We look at 10 point defects in crystals that contain carbon in this table. The density of states near the Fermi level and defect formation energy were calculated with PBEsol, using GPAW.

| crystal | crystal structure | defect | DOS within 0.4 eV of the Fermi level (states/eV per atom) | defect formation energy (eV) |
|---|---|---|---|---|
| Ti2VCN2 | P3m1 | N vacancy (next to 6 Ti), cell of 23 atoms | 0.47 | 2.820 |
| TaNb3C4 | P-6m2 | B interstitial, cell of 33 atoms | 0.35 | 2.146 |
| HfTi3C2N2 | Pmm2 | N vacancy (site 1 of 2), cell of 31 atoms | 0.29 | 3.157 |
| HfTa2NbC4 | I4/mmm | Hf vacancy, cell of 31 atoms | 0.27 | 6.040 |
| HfTa2C3 | P-3m1 | Ta vacancy (site 2 of 3), cell of 47 atoms | 0.27 | 5.014 |
| Hf5CN4 | R-3m | H interstitial, cell of 31 atoms | 0.26 | 1.495 |
| Si2GeC | P3m1 | Ge-on-Si antisite (site 1 of 6), cell of 36 atoms | 0.23 | 0.227 |
| Si4Ge3C | Amm2 | Ge-on-Si antisite (next to 4 Ge), cell of 32 atoms | 0.16 | 0.183 |
| Si3Ge2C | P3m1 | C-on-Si antisite (next to 1 C), cell of 24 atoms | 0.15 | 1.328 |
| Si4GeC3 | Amm2 | Ge-on-C antisite (site 2 of 2), cell of 32 atoms | 0.14 | 1.201 |

Crystals with a higher defect formation energy tend to have a higher density of states near the Fermi level as well. Compare the Hf vacancy in HfTa2NbC4 with the N vacancy in Ti2VCN2. The defect formation energy is 6.040 eV for the Hf vacancy in HfTa2NbC4 and 2.820 eV for the N vacancy in Ti2VCN2. By the tendency, you would expect the opposite of what we find: the density of states near the Fermi level of the Hf vacancy in HfTa2NbC4 is lower, 0.27 states/eV per atom against 0.47 states/eV per atom. Also look at the Ta vacancy in HfTa2C3 and the B interstitial in TaNb3C4. With 5.014 eV, the Ta vacancy in HfTa2C3 has a higher defect formation energy than the B interstitial in TaNb3C4, which has 2.146 eV. The density of states near the Fermi level does not follow. It is 0.27 states/eV per atom for the Ta vacancy in HfTa2C3 and 0.35 states/eV per atom for the B interstitial in TaNb3C4. So the density of states near the Fermi level of the Ta vacancy in HfTa2C3 is lower.

The defects are neutral. Their energies are for atoms exchanged with the pure elements.